This table holds calculated minimum direct gap and electron affinity for 9 single layers. The method is HSE06, the program VASP. Relaxation of the structures was done separately, with PBE.

| crystal | minimum direct gap (eV) | electron affinity (eV) |
|---|---|---|
| CuBr | 3.17 | 3.23 |
| ZnCdBr4 | 4.54 | 3.47 |
| WMoTe2S2 | 1.88 | 3.54 |
| As | 1.51 | 3.63 |
| PtTe2 | 1.43 | 4.00 |
| Ga2In2TeS3 | 1.95 | 4.08 |
| Zr2TeSeS2 | 0.75 | 4.78 |
| Bi3SbTe3Se3 | 1.25 | 4.79 |
| Hf4Se7S | 1.41 | 4.81 |

In most cases, the crystals with the larger minimum direct gap have the smaller electron affinity. One exception is Ga2In2TeS3. Its minimum direct gap is larger than that of As, 1.95 eV against 1.51 eV, but its electron affinity is larger, 4.08 eV against 3.63 eV. The mean minimum direct gap is 1.14 eV among the 3 crystals that contain selenium and 2.41 eV among the rest.